## Computed minimum direct gaps of crystals that contain gallium

For 7 crystals that contain gallium, the table gives minimum direct gaps. The values come from HSE06@PBE calculations run in GPAW. The crystal structures were relaxed beforehand with PBE. The column of mean atomic mass is taken from the formulas alone.

```
crystal             minimum direct gap (eV)  mean atomic mass (u)
Ga3AlN4 (Pmc2_1)                        3.5                 36.52
Ga3AlAs4 (Amm2)                         1.1                 66.98
Al3GaSb2As2 (Fmm2)                      1.1                 68.00
Ga2AsP (P-4m2)                          1.6                 61.34
Al2Ga2Sb3As (Cm)                        0.8                 79.20
GaAlN2 (Cm)                             4.0                 31.18
Ga2AsP (Pmn2_1)                         1.5                 61.34
```

On the whole, minimum direct gap runs against mean atomic mass: where the mean atomic mass is higher, the minimum direct gap tends to be smaller. Of all entries, GaAlN2 has the largest minimum direct gap (4.0 eV) and Al2Ga2Sb3As the smallest (0.8 eV).